# Values of density of states near the Fermi level and volume per atom for crystals of space group Pmm2

The 10 crystals of space group Pmm2 below are listed with their density of states near the Fermi level and volume per atom, computed by optB88-vdW in CP2K.

```
crystal     DOS within 0.2 eV of the Fermi level (states/eV per atom)  volume per atom (Å³)
VWC2                                                              0.8                  10.0
TaNbC2                                                            0.8                  11.7
ZrVMo2Si4                                                         0.7                  15.7
Si2GeC                                                            0.1                  16.0
ZrTiMo2Si4                                                        0.7                  16.1
TaWAs2                                                            0.4                  17.2
TaNbAs2                                                           0.2                  18.0
Ag3Sb                                                             0.3                  20.8
TaVS5                                                             0.3                  24.5
SiSn2Pb                                                           0.1                  34.4
```

Crystals with a larger volume per atom tend to have a lower density of states near the Fermi level. Counter to this, Ag3Sb combines a larger volume per atom than Si2GeC (20.8 Å³ against 16.0 Å³) with a higher density of states near the Fermi level (0.3 states/eV per atom against 0.1 states/eV per atom). The volume per atom of Si2GeC, 16.0 Å³, is close to that of ZrTiMo2Si4, 16.1 Å³. Their density of states near the Fermi level differs markedly, 0.1 states/eV per atom against 0.7 states/eV per atom.